### Table of formation energy and maximum zone-centre phonon frequency without LO shift for crystals that contain selenium

Calculations with PET-MAD-S 1.6, carried out in UPET 0.3.1, gave the formation energy and maximum zone-centre phonon frequency without LO shift of 12 crystals that contain selenium shown in the table. The mean atomic mass was not calculated but followed directly from the formula of each crystal.

| crystal | mean atomic mass (u) | formation energy (eV/atom) | max. phonon at Γ, no LO shift (cm⁻¹) |
|---|---|---|---|
| Al6Se7 (P2_1/m) | 55.0 | -0.7409 | 414.57 |
| Sc4Cu4Se7S (Imm2) | 63.7 | -1.1682 | 336.30 |
| AgBSe2 (I-42d) | 69.2 | -0.1448 | 566.32 |
| AlAgSe2 (I-42d) | 73.2 | -0.7432 | 353.59 |
| Mg3SnTe2Se2 (Pmmm) | 75.6 | -0.9298 | 269.53 |
| GeSnSe2 (R-3m) | 87.3 | -0.2656 | 163.07 |
| GaIn3Se4 (Cmmm) | 91.3 | -0.5177 | 152.54 |
| ZrWSe4 (Pc) | 98.5 | -0.7062 | 268.94 |
| LaSe (rock salt) | 108.9 | -2.2635 | 168.71 |
| Au3AsSe4 (I-42m) | 122.7 | 0.1041 | 194.33 |
| Pb6SeS5 (P-6m2) | 123.5 | -0.5715 | 239.97 |
| Zn2Pb4Te5Se (Pm) | 139.7 | -0.4691 | 215.59 |

Of the crystals in the table, AgBSe2 had the highest maximum zone-centre phonon frequency without LO shift (566.32 cm⁻¹) and GaIn3Se4 the lowest maximum zone-centre phonon frequency without LO shift (152.54 cm⁻¹). The maximum zone-centre phonon frequency without LO shift tended to be lower where the mean atomic mass was higher, with some exceptions. For Pb6SeS5 and GeSnSe2, the relation was reversed: Pb6SeS5 had the higher mean atomic mass (123.5 u, compared with 87.3 u), yet its maximum zone-centre phonon frequency without LO shift (239.97 cm⁻¹) was higher than that of GeSnSe2 (163.07 cm⁻¹).

These results do not indicate whether every crystal can be made. Some of the structures exist only as theoretical proposals.